## Computed energy above the bulk, band gap, ionisation energy and electron affinity for selected sheets that contain antimony

We calculated the energy above the bulk, band gap, ionisation energy and electron affinity for 10 sheets that contain antimony with PBE+D3(BJ) in the unnamed plane-wave code. The results are given in the table.

```json
[
  {"crystal": "MgSbSe3", "form": "3 layers", "energy above the bulk (J/m²)": 0.4, "band gap (eV)": 0.934, "ionisation energy (eV)": 5.9, "electron affinity (eV)": 4.95},
  {"crystal": "Sb2TeSeS", "form": "3 layers", "energy above the bulk (J/m²)": 0.4, "band gap (eV)": 0.524, "ionisation energy (eV)": 5.3, "electron affinity (eV)": 4.74},
  {"crystal": "ScSbTe3", "form": "3 layers", "energy above the bulk (J/m²)": 0.4, "band gap (eV)": 0.289, "ionisation energy (eV)": 5.1, "electron affinity (eV)": 4.85},
  {"crystal": "BiSb3Te4Se2", "form": "single layer", "energy above the bulk (J/m²)": 0.4, "band gap (eV)": 0.719, "ionisation energy (eV)": 5.0, "electron affinity (eV)": 4.27},
  {"crystal": "Bi5SbTe8Se", "form": "single layer", "energy above the bulk (J/m²)": 0.4, "band gap (eV)": 0.847, "ionisation energy (eV)": 5.2, "electron affinity (eV)": 4.40},
  {"crystal": "Bi3SbTe6", "form": "single layer", "energy above the bulk (J/m²)": 0.4, "band gap (eV)": 0.933, "ionisation energy (eV)": 5.2, "electron affinity (eV)": 4.26},
  {"crystal": "BiSb5Te9", "form": "2 layers", "energy above the bulk (J/m²)": 0.5, "band gap (eV)": 0.421, "ionisation energy (eV)": 4.7, "electron affinity (eV)": 4.30},
  {"crystal": "BiSbTe3", "form": "3 layers", "energy above the bulk (J/m²)": 0.5, "band gap (eV)": 0.355, "ionisation energy (eV)": 4.7, "electron affinity (eV)": 4.38},
  {"crystal": "Sb2Te3", "form": "single layer", "energy above the bulk (J/m²)": 0.5, "band gap (eV)": 0.761, "ionisation energy (eV)": 4.9, "electron affinity (eV)": 4.13},
  {"crystal": "Sb2S3", "form": "3 layers", "energy above the bulk (J/m²)": 0.6, "band gap (eV)": 1.223, "ionisation energy (eV)": 5.4, "electron affinity (eV)": 4.16}
]
```

When the crystals were compared by ionisation energy and by band gap, a higher ionisation energy was mostly matched by a larger band gap. Comparing Sb2TeSeS with Sb2Te3 gave a counterexample. The ionisation energy of Sb2TeSeS, 5.3 eV, was higher than that of Sb2Te3, 4.9 eV, whereas its band gap, 0.524 eV, was smaller than the 0.761 eV found for Sb2Te3. At one end of the range stood Sb2S3, with a band gap of 1.223 eV, the largest band gap in the table. At the other end stood ScSbTe3, with 0.289 eV.